### Minimum optical phonon frequency, density and volume per atom across crystals that contain gallium

I ran rVV10 calculations in the unnamed code on 14 crystals that contain gallium, and the table below collects their minimum optical phonon frequency, density and volume per atom. I took the mean atomic mass from the formula, not from the calculations.

| crystal | structure | min. optical phonon at Γ (cm⁻¹) | mean atomic mass (u) | density (g/cm³) | volume per atom (Å³) |
|---|---|---|---|---|---|
| GaInTe3 | Cmc2_1 | 22 | 113 | 5.629 | 33.48 |
| Ga3InTe4 | P3m1 | 19 | 104 | 5.269 | 32.87 |
| Ga4GeTe7 | P-3m1 | −56 | 104 | 6.078 | 28.34 |
| Ga2GeTe4 | R-3m | −55 | 103 | 5.997 | 28.58 |
| Ga2Te2Se | R-3m | −87 | 95 | 5.968 | 26.35 |
| Ga2TeSe | P-6m2 | 20 | 87 | 5.036 | 28.52 |
| Ga2TeSe2 | R3m | −71 | 85 | 5.694 | 24.79 |
| Ga4TeSe3 | P3m1 | 17 | 80 | 4.904 | 27.23 |
| AlGaB2Sb4 | Pmm2 | −229 | 76 | 4.707 | 26.70 |
| AlGaSbP | P3m1 | 54 | 62 | 4.026 | 25.72 |
| AlGa2BAs4 | Pmm2 | −164 | 60 | 3.951 | 25.05 |
| Ga2CCl2 | P-3m1 | 56 | 44 | 4.434 | 16.65 |
| Ga2Ge2O5 | P-3m1 | −159 | 41 | 5.514 | 12.20 |
| Ga2B2AsN3 | Pmm2 | −91 | 35 | 3.896 | 14.81 |

The mean atomic mass and the density tend to rise together in this table. AlGaB2Sb4 and Ga2Ge2O5 do not fit the tendency. With 76 u against 41 u, AlGaB2Sb4 has the higher mean atomic mass, while its density of 4.707 g/cm³ is lower than the 5.514 g/cm³ of Ga2Ge2O5.

The volume per atom explains the result. For AlGaB2Sb4 it is 26.70 Å³, for Ga2Ge2O5 12.20 Å³, and this larger volume outweighs the heavier atoms of AlGaB2Sb4, making AlGaB2Sb4 the less dense of the two. For the 8 entries that contain tellurium, the mean density comes to 5.572 g/cm³. For the others it is 4.421 g/cm³. Reading the table: frequencies below zero stand for imaginary modes, and a structure with such a mode is not stable in this form.